Computed layer spacing, band gap, energy above the bulk and mean nearest-neighbour distance for sheets that contain cadmium

For 9 sheets that contain cadmium, the layer spacing, band gap, energy above the bulk and mean nearest-neighbour distance given here were obtained from LDA calculations carried out with CP2K.

\begin{tabular}{lrrrrr}
\hline
crystal & form & layer spacing (Å) & band gap (eV) & energy above the bulk (J/m²) & mean nearest-neighbour distance (Å) \\
\hline
CdI2 & 3 layers & 6.7260 & 2.18 & 0.1 & 2.9636 \\
ZnCdBr2Cl2 & 2 layers & 5.9084 & 3.20 & 0.1 & 2.5207 \\
CdBr2 & 2 layers & 6.1151 & 2.96 & 0.1 & 2.7580 \\
CdCl2 & 3 layers & 5.6029 & 3.37 & 0.1 & 2.6192 \\
MgCdCl4 & 2 layers & 5.6218 & 4.00 & 0.2 & 2.5236 \\
Cd2AsI & 3 layers & 7.4832 & 0.00 & 0.2 & 2.6473 \\
TiCdNiTe4 & 2 layers & 13.5677 & 0.00 & 0.3 & 2.7035 \\
CdSn3O4 & 2 layers & 4.5481 & 0.35 & 0.6 & 2.1588 \\
CdBiClO2 & 2 layers & 5.8280 & 2.95 & 0.9 & 2.2240 \\
\hline
\end{tabular}

At one end of the range stands CdI2, whose mean nearest-neighbour distance of 2.9636 Å is the largest in the table, and at the other end CdSn3O4, with 2.1588 Å. In general, a larger mean nearest-neighbour distance goes along with a larger layer spacing in this set. The tendency does not hold for every pair. CdI2 has the larger mean nearest-neighbour distance (2.9636 Å against 2.7035 Å for TiCdNiTe4), yet its layer spacing of 6.7260 Å is smaller than that of TiCdNiTe4, at 13.5677 Å.